**Table of formation energy and volume per atom for crystals of three elements**

The table lists the formation energy and volume per atom of 16 crystals of three elements, calculated with MACE-MPA-0 in MACE 0.3.16.

```
crystal	formation energy (eV/atom)	volume per atom (Å³)
Pa2SO3 (Pn-3m)	-2.838	15.89
TiSn3O8 (P3m1)	-1.831	28.71
ZrTi2N3 (P2/m)	-1.704	10.57
GeSnO4 (R-3m)	-1.512	25.51
AlNO4 (P2_1)	-1.123	11.67
Nb2AsP3 (Cm)	-0.663	16.44
NaAgS (I4/mmm)	-0.629	28.21
TaMo2B6 (P6/mmm)	-0.399	8.96
VFe2N3 (P3m1)	-0.371	9.89
MnPd2Sb (Heusler)	-0.351	16.99
MnCdTe2 (P-4m2)	-0.323	34.82
Au2PdSn (Heusler)	-0.149	18.59
Ta3SbSe10 (P4mm)	-0.141	44.23
Ga2BiAs (P3m1)	-0.099	28.63
Al7CoW4 (Imm2)	-0.039	14.58
Ta2VMn (P2/m)	0.036	15.34
```

Knowing the formation energy of one of these crystals gives little indication of its volume per atom.